Below are 11 crystals of space group Pm with their Young's modulus, transverse speed of sound and density. Each value was computed in LAMMPS 22 Jul 2025 at the EAM level.

```
crystal       Young's modulus (GPa)  transverse speed of sound (km/s)  density (g/cm³)
TaW4Mo3                      302.69                             2.789             14.9
Co3Ni3Pd2                    150.57                             2.409              9.7
Fe2Co3Ni6Pt                  175.57                             2.522             10.3
AlW2Mo3                      253.65                             2.889             11.6
Fe3Pt5                       170.65                             1.878             17.7
CoNi2PdPt                    155.93                             2.126             12.6
FeCoNi8PdPt                  173.59                             2.468             10.6
Al2Ni2Cu3Ag3                  80.58                             1.929              7.8
Fe7Ni3Pt4                    117.83                             1.784             13.4
TaW5Mo2                      350.18                             2.848             16.7
AlNiCu2Ag                     84.47                             2.008              7.6
```

A higher transverse speed of sound usually goes with a higher Young's modulus in this table. Compare Co3Ni3Pd2 and Fe3Pt5. Co3Ni3Pd2 has the higher transverse speed of sound, 2.409 km/s against 1.878 km/s. Its Young's modulus, 150.57 GPa, is still lower than the 170.65 GPa of Fe3Pt5. Al2Ni2Cu3Ag3 and Fe7Ni3Pt4 are another exception. Al2Ni2Cu3Ag3 has the higher transverse speed of sound, 1.929 km/s against 1.784 km/s. Yet its Young's modulus is lower, 80.58 GPa against 117.83 GPa. Top of the range in transverse speed of sound: AlW2Mo3, 2.889 km/s. Bottom: Fe7Ni3Pt4, 1.784 km/s. The 3 crystals that contain molybdenum have a mean transverse speed of sound of 2.842 km/s. The rest average 2.140 km/s.